Computed mean nearest-neighbour distance and density of states near the Fermi level of crystals of four elements

Below are 14 crystals of four elements. For each, the mean nearest-neighbour distance and density of states near the Fermi level were calculated with PBEsol, using VASP.

```
crystal      structure  mean nearest-neighbour distance (Å)  DOS within 0.2 eV of the Fermi level (states/eV per atom)
Hg3SnTe2Se2       C2/m                                2.834                                                       0.24
Sr2TaFeO6       P4/mmm                                2.094                                                       0.27
CdSnSbCl          Amm2                                2.960                                                       0.30
Ta3NbCN3            Cm                                2.004                                                       0.31
MgZrInC          P-6m2                                2.478                                                       0.33
HfSi3Ge2C2        Pmm2                                2.047                                                       0.33
TaNbMoP3           P-6                                2.481                                                       0.42
Cr2Cu2AsP         P4mm                                2.373                                                       0.48
InNi3CuAg         P3m1                                2.516                                                       0.53
TiAlCoRh          P4mm                                2.532                                                       0.63
Mn4AlGaC2        P-6m2                                2.103                                                       0.63
Co2Ni3RuSi3       Amm2                                2.248                                                       0.72
ZnCdCu2O4           Pm                                1.974                                                       0.76
MnFeNiPd          Pmmm                                2.580                                                       1.11
```

At the top of the range lies MnFeNiPd, with a density of states near the Fermi level of 1.11 states/eV per atom. At the bottom lies Hg3SnTe2Se2, with 0.24 states/eV per atom. Here the mean nearest-neighbour distance does not follow the density of states near the Fermi level in any clear way. Consider the 3 crystals that contain nickel. Their mean density of states near the Fermi level is 0.79 states/eV per atom. The remaining crystals average 0.43 states/eV per atom.